Calculated band gaps for a set of crystals of space group Cm that contain arsenic

Below are 10 crystals of space group Cm that contain arsenic with their band gaps. The values were calculated with r2SCAN+D4, using VASP 6.6.1. These values rest on structures relaxed with r2SCAN. The mean atomic mass in the table is not a calculated result. It follows from the formula.

```json
[
  {"crystal": "Al3B5As8", "band gap (eV)": 0.000, "mean atomic mass (u)": 45.9},
  {"crystal": "Ga2AsN", "band gap (eV)": 0.000, "mean atomic mass (u)": 57.1},
  {"crystal": "In3SbAs2", "band gap (eV)": 0.000, "mean atomic mass (u)": 102.7},
  {"crystal": "Ga3SbAs2", "band gap (eV)": 0.251, "mean atomic mass (u)": 80.1},
  {"crystal": "In4B2As3P3", "band gap (eV)": 0.255, "mean atomic mass (u)": 66.5},
  {"crystal": "GaIn4BAs3P3", "band gap (eV)": 0.560, "mean atomic mass (u)": 71.5},
  {"crystal": "Ga2In4As3P3", "band gap (eV)": 0.647, "mean atomic mass (u)": 76.4},
  {"crystal": "Al4GaB3As8", "band gap (eV)": 0.778, "mean atomic mass (u)": 50.6},
  {"crystal": "Al2GaCd3As3Se3", "band gap (eV)": 1.312, "mean atomic mass (u)": 76.9},
  {"crystal": "Al3SbAs2", "band gap (eV)": 1.328, "mean atomic mass (u)": 58.8}
]
```

Down one group, with the rest of the formula fixed, the band gap falls at each step: Al3SbAs2 1.328 eV, Ga3SbAs2 0.251 eV, In3SbAs2 0.000 eV. The band gap does not follow the mean atomic mass in any clear way in this set. For Ga2In4As3P3 and Al2GaCd3As3Se3, the mean atomic mass hardly differs (76.4 u, 76.9 u), while the band gap does (0.647 eV, 1.312 eV).